## Computed ionisation energy and surface energy across films with (11-20) faces

We ran r2SCAN calculations in VASP 6.6.1 for 9 films with (11-20) faces. The table gives the resulting ionisation energy and surface energy for each of them.

```
crystal             crystal structure    film  ionisation energy (eV)  surface energy (J/m²)
NaS(11-20)                   P6_3/mmc   6.7 Å                    4.28                    0.5
Ga2BSbAs2(11-20)                 P3m1   5.8 Å                    5.16                    0.8
In2SbP(11-20)                    P3m1   6.7 Å                    5.23                    0.5
Ga2In3As3P2(11-20)                R3m   8.2 Å                    5.30                    0.6
Al3InBAs5(11-20)                  R3m   7.9 Å                    5.32                    0.6
CaRu2O6(11-20)                  P-31m  10.4 Å                    5.37                    0.9
CdO(11-20)                   wurtzite   3.6 Å                    5.85                    0.7
ZnHgSe2(11-20)                   P3m1   6.2 Å                    5.94                    0.2
LuF3(11-20)                     P-3m1   5.8 Å                    7.81                    0.6
```

We see no clear connection between the surface energy and the ionisation energy across these crystals. Among these crystals, CaRu2O6(11-20) has the highest surface energy, at 0.9 J/m², while ZnHgSe2(11-20) has the lowest surface energy, at 0.2 J/m².